### Crystals of space group P-3m1 compared by maximum atomic spin moments

We calculated the maximum atomic spin moments of 9 crystals of space group P-3m1 with LDA in CP2K, and the results are listed below. All calculations start from crystal structures relaxed with PBE. Unlike the other columns, the mean atomic mass needs no calculation: it comes straight from the formula.

```
crystal	mean atomic mass (u)	max. spin moment of an atom (μB)
NiCu	61.1	0.487
Zn2NiO3	39.6	1.477
CoCu	61.2	1.665
FeCo3	58.2	2.536
Fe2Ni	56.8	2.667
AlFe2Co3	52.6	2.899
VMnBi2	131.0	3.927
MnFeTe2	91.5	3.987
Al2FeF9	23.4	4.312
```

The maximum atomic spin moment ranges from 0.487 μB for NiCu up to 4.312 μB for Al2FeF9. We looked for a connection between the mean atomic mass and the maximum atomic spin moment in these data, but there is no clear one. The mean maximum atomic spin moment is 1.544 μB among the 3 crystals that contain nickel, compared with 3.221 μB among the rest.